# Volume per atom and density of states near the Fermi level of crystals that contain silver

We calculate the volume per atom and density of states near the Fermi level of 10 crystals that contain silver with PBE in VASP 6.6.1 and collect the values in the table below.

| crystal | volume per atom (Å³) | DOS within 0.2 eV of the Fermi level (states/eV per atom) |
|---|---|---|
| In2AgSn (P4/mmm) | 24.411 | 0.44 |
| LaMgAg2 (Heusler) | 23.964 | 0.94 |
| Ag2TeSe (R-3m) | 22.936 | 0.52 |
| In2CuAg5 (Pmm2) | 18.257 | 0.34 |
| Ag3Pt3SnSb (Pmm2) | 18.191 | 0.44 |
| Li2ZnAg4Pb (R-3m) | 18.009 | 0.28 |
| Cu3Ag3Sn2 (Amm2) | 17.197 | 0.30 |
| ZnAg (R-3m) | 16.405 | 0.29 |
| TiAlAgRu (I-4m2) | 15.375 | 0.69 |
| FeAgSeO (R3m) | 15.160 | 0.92 |

The volume per atom peaks at 24.411 Å³ for In2AgSn and bottoms out at 15.160 Å³ for FeAgSeO. The volume per atom and the density of states near the Fermi level show no clear relation in this table.